**Computed band gaps for a set of crystals that contain germanium**

What follows is a table of band gaps for 13 crystals that contain germanium, computed with VASP at the PBE level. The crystal structures used here had already been relaxed with r2SCAN before these calculations were run. Unlike the other columns, the mean atomic mass is not calculated in these runs. It is derived from the formula alone. Band gaps calculated with PBE are usually smaller than measured ones.

```
crystal,structure,band gap (eV),mean atomic mass (u)
Si3Ge11,Cm,0.4,63.1
SiGe10Sn,Pm,0.0,72.8
SiGeSn2O8,P2/m,1.6,38.8
Si2GeO6,C222,4.8,25.0
HfSiGeSnO8,I-4,2.7,43.8
GeSn5N8,Pm,0.3,55.6
Si4GeSn2C,Cm,0.0,54.3
Pd3PtSi3Ge,Cc,0.0,83.9
Sc2Ge2B,I4/mmm,0.0,49.2
SiGe,P3m1,0.5,50.4
Zn4SiGeSn2N8,P1,1.3,44.5
Si2Ge3Sn,I-4m2,0.2,65.5
Ge7C,P3m1,0.0,65.1
```

Averaged over the 3 crystals that contain oxygen, the band gap is 3.0 eV. For the remaining crystals the mean is 0.3 eV. Across the table, crystals with a higher mean atomic mass tend to have a smaller band gap, although the trend is not strict. An example that runs the other way is Si3Ge11, whose mean atomic mass of 63.1 u is higher than the 49.2 u of Sc2Ge2B, while its band gap, 0.4 eV, is larger than the 0.0 eV found for Sc2Ge2B.